Calculated effective electron mass and band gap of crystals of space group P2_1/c

The data cover 6 crystals of space group P2_1/c. Their effective electron mass and band gap were computed in GPAW at the PBE level. Before these calculations, all structures were relaxed with PBEsol.

\begin{tabular}{lrr}
\hline
crystal & electron mass (mₑ) & band gap (eV) \\
\hline
SiAs2O7 & 0.45 & 2.450 \\
ZrS2 & 0.56 & 0.561 \\
CaLa2TiO6 & 1.75 & 3.313 \\
RbHSO4 & 0.52 & 5.747 \\
LiBO2 & 0.63 & 5.706 \\
PbTe2O6 & 2.67 & 1.769 \\
\hline
\end{tabular}

The largest value of the band gap is 5.747 eV, for RbHSO4. The smallest is 0.561 eV, for ZrS2. In this table, the effective electron mass does not follow the band gap in any clear way. Measured band gaps are usually larger than those calculated with PBE.